### Memo on minimum direct gap and density of crystals that contain caesium

I ran r2SCAN calculations in VASP for 7 crystals that contain caesium and collected their minimum direct gap and density in the table below.

```
crystal,structure,minimum direct gap (eV),density (g/cm³)
Cs3AuGe4,Pmmn,1.19,5.0
Cs3NiF5,P4/mbm,1.92,4.6
CsSnI3,Cmcm,2.05,4.6
Cs2Se,P6_3/mmc,2.51,4.5
Cs3InBr6,Fm-3m,3.39,3.7
Cs2MgCdBr6,P-3m1,3.92,4.3
Cs3LuBr6,Fm-3m,4.76,3.8
```

In general, a higher density goes with a smaller minimum direct gap in this set, with some exceptions. An example against the trend: Cs2MgCdBr6 has a higher density than Cs3InBr6, 4.3 g/cm³ compared with 3.7 g/cm³, and still a larger minimum direct gap, 3.92 eV compared with 3.39 eV. Crystals that contain bromine (3 of them) average 3.9 g/cm³ in density, while the remaining ones average 4.7 g/cm³. I find the highest density for Cs3AuGe4, 5.0 g/cm³, and the lowest density for Cs3InBr6, 3.7 g/cm³.